For 10 crystals that contain ruthenium, densities of states near the Fermi level were computed with Quantum ESPRESSO 7.5 at the TPSS level and are collected below. All structures had previously been relaxed at the r2SCAN level. Mean atomic masses follow directly from the chemical formulae and were not computed.

```
crystal             mean atomic mass (u)  DOS within 0.2 eV of the Fermi level (states/eV per atom)
Ru2B3 (P6_3/mmc)                    46.9                                                       0.21
Al4NiPt2Ru (Cmmm)                   82.2                                                       0.33
Ni2PtRuSi4 (Pm)                     65.7                                                       0.36
Ti2RuSi2 (P4/mbm)                   50.6                                                       0.60
ZrHfTiRuN4 (P2/m)                   59.3                                                       0.66
RuW3 (P2/m)                        163.1                                                       0.86
TiCo3Ru3Mo (P4mm)                   78.0                                                       1.15
Ti2TaRu4W (P4/mmm)                 108.1                                                       1.20
TaRu2 (P6_422)                     127.7                                                       1.22
TiTaCo2Ru2 (Imm2)                   91.5                                                       1.22
```

- Crystals that contain tantalum (3 in total) have a mean density of states near the Fermi level of 1.21 states/eV per atom, against 0.60 states/eV per atom for the others.
- The data show a tendency for mean atomic mass to be higher where density of states near the Fermi level is higher.
- An exception is ZrHfTiRuN4, whose density of states near the Fermi level of 0.66 states/eV per atom exceeds that of Al4NiPt2Ru (0.33 states/eV per atom), yet whose mean atomic mass (59.3 u) is lower than that of Al4NiPt2Ru (82.2 u).